Below are 20 point defects in crystals that contain indium with their change in volume per atom and distance to the site's neighbours. All values were calculated in the unnamed code at the PBEsol level.

```
crystal      crystal structure                                                               defect  change in volume (%)  mean distance to neighbours (Å)
AlGa3In2N6                P3m1                                            C-doped, cell of 48 atoms                 0.376                             1.98
In2O3                     R-3c                                            V-doped, cell of 40 atoms                −1.128                             2.01
AlIn3N4                     Pm                                           Zn-doped, cell of 32 atoms                 0.823                             2.07
GaInN2                   P-4m2  Sn-doped, −0.5% biaxial strain in the (001) plane, cell of 32 atoms                 0.337                             2.08
Nb2InC                P6_3/mmc                                            W-doped, cell of 32 atoms                −0.572                             2.12
Sc2GaInN4                 R-3m                                           Sn-doped, cell of 32 atoms                 1.620                             2.21
AlGa2In3N6                P3m1                                           Cd-doped, cell of 36 atoms                 1.791                             2.23
AlIn2N3                     Cm                                                             8.33% Si                 5.390                             2.39
Sc5InN6                   C2/m                                            S-doped, cell of 24 atoms                 4.128                             2.43
GaInAs2                   P3m1                                           Ge-doped, cell of 32 atoms                −0.843                             2.50
Y3Sc2InN6                 P3m1                                           Sr-doped, cell of 36 atoms                 1.210                             2.51
GaIn3As2N2               P-4m2                                                             12.5% Sn                 1.813                             2.58
In3AgP2Se2               P-4m2                                           Tl-doped, cell of 32 atoms                 0.429                             2.60
GaIn2AsP2                   Cc                                                               25% Sn                 2.566                             2.62
AlIn3S6                     R3                                           Sn-doped, cell of 40 atoms                 2.444                             2.63
Al3In2Sb5                  R3m                                                             12.5% Si                −0.643                             2.63
AlInFe2Co4                R-3m                                                               25% Cr                 0.082                             2.66
LuInPd                   P-62m                                                             11.1% Sn                −0.190                             2.75
Al3In3Sb5As               Pmm2                                           Sn-doped, cell of 24 atoms                 1.000                             2.77
Ti3In                 P6_3/mmc                                           Zn-doped, cell of 24 atoms                −1.619                             2.85
```

The largest distance to the site's neighbours in the table is that of Zn-doped Ti3In (2.85 Å), the smallest that of C-doped AlGa3In2N6 (1.98 Å). The distance to the site's neighbours does not follow the change in volume per atom in any obvious way across these crystals. Mean distance to the site's neighbours: 2.28 Å for the 9 crystals that contain nitrogen, 2.56 Å for the rest.